### Poisson's ratio, volume per atom and maximum zone-centre phonon frequency without LO shift, crystals that contain oxygen

Listed below are 19 crystals that contain oxygen. Their Poisson's ratio, volume per atom and maximum zone-centre phonon frequency without LO shift were calculated in SevenNet with SevenNet-0. The mean atomic mass is not calculated but taken from the formula.

```
crystal     structure  Poisson's ratio  volume per atom (Å³)  mean atomic mass (u)  max. phonon at Γ, no LO shift (cm⁻¹)
BaHf2SnO6        Pmm2           0.2832                  14.8                    71                                   653
YAlO3            Imma           0.2947                  10.4                    33                                   735
KAsO2            R-3m           0.2983                  14.4                    37                                   367
Sc2AlInO6          R3           0.3149                  11.4                    33                                   629
YNbO4            P2/c           0.3156                  12.7                    41                                   762
BaSrRu2O6        Amm2           0.3220                  13.2                    52                                   461
Ca2TiRuO6       Fm-3m           0.3248                  11.9                    33                                   824
ScGa2InO6          R3           0.3280                  11.3                    40                                   613
HfTiSiGeO8      I-4m2           0.3332                  11.0                    38                                   913
CdSnO3            R32           0.3598                  13.5                    56                                   586
HfTaO4          P-4m2           0.3616                  11.1                    71                                   553
Nb3VO8           Cmmm           0.3617                  12.1                    38                                   630
La2Cu2PbO6     I4/mmm           0.3725                  13.8                    64                                   546
HfNbO4          P-4m2           0.3728                  11.2                    56                                   553
TiO2         I4_1/amd           0.3735                  11.7                    27                                   546
ScInO3           P2/m           0.3829                  12.3                    42                                   580
Ca2PdCl2O2     I4/mmm           0.3854                  17.4                    41                                   556
MgCu3O4          P3m1           0.4263                  11.8                    35                                   522
TaNbAg2O6          R3           0.4264                  12.7                    59                                   889
```

In this table, maximum zone-centre phonon frequency without LO shift does not follow Poisson's ratio in any clear way. Poisson's ratio hardly separates YAlO3 and KAsO2 (0.2947, 0.2983), but maximum zone-centre phonon frequency without LO shift does (735 cm⁻¹, 367 cm⁻¹).

These calculations do not show whether all of these crystals can be made. Some exist only on paper.